## Formation energy and lattice parameter a of crystals of space group Pm

Below are the formation energy and lattice parameter a for 10 crystals of space group Pm, calculated with r2SCAN+D3(BJ) as implemented in GPAW. The mean atomic mass does not depend on the calculations at all, as it is fixed by the formula.

<table>
<tr><th>crystal</th><th>formation energy (eV/atom)</th><th>a (Å)</th><th>mean atomic mass (u)</th></tr>
<tr><td>W2Te3Se</td><td>−0.2245</td><td>6.1852</td><td>138</td></tr>
<tr><td>WAsI</td><td>0.1592</td><td>6.2377</td><td>129</td></tr>
<tr><td>Nb2W2Se7S</td><td>−0.8329</td><td>5.8171</td><td>95</td></tr>
<tr><td>GaIn3Se4</td><td>−0.6601</td><td>6.8444</td><td>91</td></tr>
<tr><td>TiTeSe2</td><td>−0.8271</td><td>5.4736</td><td>83</td></tr>
<tr><td>NbWSe2S2</td><td>−0.9744</td><td>5.7487</td><td>83</td></tr>
<tr><td>Ga4TeSe3</td><td>−0.6066</td><td>6.6323</td><td>80</td></tr>
<tr><td>NbGaSe2S2</td><td>−0.8037</td><td>5.9190</td><td>64</td></tr>
<tr><td>Ti2WMoS8</td><td>−1.2192</td><td>5.6205</td><td>53</td></tr>
<tr><td>ScTaS6</td><td>−1.2374</td><td>5.0569</td><td>52</td></tr>
</table>

- GaIn3Se4 has the largest lattice parameter a in the table at 6.8444 Å, while ScTaS6 has the smallest at 5.0569 Å.
- There is a general tendency for the formation energy to be higher where the lattice parameter a is larger, with some exceptions.
- The trend breaks for GaIn3Se4 relative to W2Te3Se, where a larger lattice parameter a (6.8444 Å rather than 6.1852 Å) comes with a formation energy that is lower, namely −0.6601 eV/atom rather than −0.2245 eV/atom.
- NbWSe2S2 and TiTeSe2 also go against the trend: NbWSe2S2 has the larger lattice parameter a (5.7487 Å against 5.4736 Å), yet its formation energy is lower, at −0.9744 eV/atom compared with −0.8271 eV/atom for TiTeSe2.